Crystals of three elements and their calculated bulk modulus and density of states near the Fermi level

The table below lists the bulk modulus and density of states near the Fermi level of 10 crystals of three elements, all calculated with LDA in the unnamed code.

\begin{tabular}{lrr}
\hline
crystal & bulk modulus (GPa) & DOS within 0.2 eV of the Fermi level (states/eV per atom) \\
\hline
Ta2WN3 (R32) & 395.81 & 0.34 \\
Mn4Co3Ni (P4/mmm) & 223.45 & 1.05 \\
PdPtSi2 (Pmc2\_1) & 191.99 & 0.25 \\
ZrHfC (Pmn2\_1) & 181.90 & 0.68 \\
BaFeO3 (cubic perovskite) & 181.50 & 0.23 \\
GaNiAs (half-Heusler) & 132.95 & 0.32 \\
MnZnS2 (P4/mmm) & 89.36 & 0.42 \\
RbAgF3 (cubic perovskite) & 81.91 & 0.26 \\
NiAuSn8 (C222) & 70.19 & 0.38 \\
Na2MgHg (P6\_3/mmc) & 25.64 & 0.48 \\
\hline
\end{tabular}

If the crystals are sorted by density of states near the Fermi level, their bulk modulus shows no clear pattern. Of the crystals listed, Mn4Co3Ni has the highest density of states near the Fermi level, 1.05 states/eV per atom, and BaFeO3 the lowest, 0.23 states/eV per atom.